Crystals of space group P6_3/mmc that contain lithium: density and volume per atom

The table lists the density and volume per atom of 12 crystals of space group P6_3/mmc that contain lithium, calculated with r2SCAN in the unnamed code.

```json
[
  {"crystal": "LiAg3", "density (g/cm³)": 8.266, "volume per atom (Å³)": 16.601},
  {"crystal": "LiAuSe", "density (g/cm³)": 7.721, "volume per atom (Å³)": 20.281},
  {"crystal": "LiSiPb", "density (g/cm³)": 6.334, "volume per atom (Å³)": 21.168},
  {"crystal": "LiAgGe", "density (g/cm³)": 6.171, "volume per atom (Å³)": 16.811},
  {"crystal": "LiGaSb", "density (g/cm³)": 5.308, "volume per atom (Å³)": 20.693},
  {"crystal": "Li2SiPb", "density (g/cm³)": 4.635, "volume per atom (Å³)": 22.317},
  {"crystal": "LiLaO2", "density (g/cm³)": 4.132, "volume per atom (Å³)": 17.866},
  {"crystal": "LiCuS", "density (g/cm³)": 3.841, "volume per atom (Å³)": 14.777},
  {"crystal": "LiNbF3", "density (g/cm³)": 2.967, "volume per atom (Å³)": 17.554},
  {"crystal": "LiAlS2", "density (g/cm³)": 2.089, "volume per atom (Å³)": 19.484},
  {"crystal": "Li3P", "density (g/cm³)": 1.470, "volume per atom (Å³)": 14.629},
  {"crystal": "CaLi2", "density (g/cm³)": 1.050, "volume per atom (Å³)": 28.449}
]
```

The volume per atom peaks at 28.449 Å³ for CaLi2 and bottoms out at 14.629 Å³ for Li3P. Across these crystals, the density does not follow the volume per atom in any clear way. Mean atomic mass divided by volume per atom gives the density. If the mass is in u and the volume in Å³, the result times 1.6605 is the density in g/cm³.